### Calculated values of electron affinity, band gap and ionisation energy across films that contain oxygen

This data set lists the electron affinity, band gap and ionisation energy of 7 films that contain oxygen, all calculated with PBEsol+D3(BJ) in Quantum ESPRESSO. The geometries come from an earlier relaxation with PBEsol and were kept as they were for the present calculations.

```json
[
  {"crystal": "SnO2(001)", "crystal structure": "rutile", "film": "8.0 Å", "electron affinity (eV)": 5.86, "band gap (eV)": 0.6, "ionisation energy (eV)": 6.465},
  {"crystal": "ZnCdO2(11-20)", "crystal structure": "P3m1", "film": "10.1 Å", "electron affinity (eV)": 5.11, "band gap (eV)": 0.7, "ionisation energy (eV)": 5.768},
  {"crystal": "GeO2(001)", "crystal structure": "P4_12_12", "film": "9.0 Å", "electron affinity (eV)": 6.05, "band gap (eV)": 2.0, "ionisation energy (eV)": 8.026},
  {"crystal": "K2SeCl2O5(010)", "crystal structure": "–", "film": "11 Å, Se at the surface", "electron affinity (eV)": 3.58, "band gap (eV)": 2.4, "ionisation energy (eV)": 5.932},
  {"crystal": "K2SCl2O5(010)", "crystal structure": "–", "film": "11 Å, S at the surface", "electron affinity (eV)": 2.85, "band gap (eV)": 3.5, "ionisation energy (eV)": 6.309},
  {"crystal": "SiGeO4(001)", "crystal structure": "P2_1/c", "film": "4.7 Å", "electron affinity (eV)": 3.94, "band gap (eV)": 4.3, "ionisation energy (eV)": 8.222},
  {"crystal": "KClO3(010)", "crystal structure": "–", "film": "11 Å, O at the surface", "electron affinity (eV)": 1.63, "band gap (eV)": 5.1, "ionisation energy (eV)": 6.751}
]
```

The band gap ranges from 0.6 eV for SnO2(001) up to 5.1 eV for KClO3(010). Looking at the electron affinity and the band gap side by side, one tends to fall as the other rises: a larger electron affinity mostly comes with a smaller band gap. An example that runs the other way is GeO2(001), whose electron affinity of 6.05 eV is larger than the 5.86 eV of SnO2(001), while its band gap, 2.0 eV, is larger than the 0.6 eV found for SnO2(001). Taken together, the 3 crystals in the table that contain potassium reach a mean band gap of 3.7 eV, while the others average 1.9 eV.